For 14 crystals of four elements, the electronic permittivity, Debye temperature and shear modulus were calculated with PBEsol. The program used was VASP 6.6.1. The table below shows the results.

| crystal | structure | electronic relative permittivity | elastic Debye temperature (K) | shear modulus (GPa) |
|---|---|---|---|---|
| Sc2AlInN4 | Cm | 8.734 | 734.2 | 135 |
| ScAlIn2N4 | R-3m | 8.420 | 620.8 | 117 |
| HfTiSe2S2 | C2 | 7.064 | 142.3 | 8 |
| Sc2GaCu3O6 | C2/m | 6.102 | 447.3 | 48 |
| Na2TaNbO6 | Fm-3m | 5.692 | 640.4 | 112 |
| Mg3Cd3SeS5 | P3m1 | 5.201 | 249.5 | 17 |
| AlGaB2N4 | P-42m | 5.175 | 1043.7 | 180 |
| AlGaB2N4 | Amm2 | 5.159 | 1041.9 | 179 |
| Mg3TeSeS | Imm2 | 4.940 | 234.4 | 14 |
| LiNbAg2S4 | P-42m | 4.458 | 195.6 | 11 |
| SiGe2SnO8 | P2 | 4.361 | 696.8 | 121 |
| Si2GeSnO8 | Pm | 4.002 | 794.9 | 143 |
| CaMg2C3N6 | C2/m | 3.441 | 487.2 | 27 |
| CsRb3I2Br2 | I4mm | 3.240 | 133.2 | 8 |

The table shows a tendency for the Debye temperature to increase with the shear modulus. Some crystals do not fit this tendency. Compare ScAlIn2N4 and Na2TaNbO6. ScAlIn2N4 has the higher shear modulus, 117 GPa against 112 GPa. Its Debye temperature, however, is lower: 620.8 K against 640.4 K. The Debye temperature is highest for AlGaB2N4 (P-42m), at 1043.7 K, and lowest for CsRb3I2Br2, at 133.2 K. If we take the 4 crystals that contain sulfur, their average Debye temperature is 205.4 K. The remaining crystals average 664.0 K. Whether each of these crystals can be made is not something this kind of calculation can tell. Some of them exist only on paper.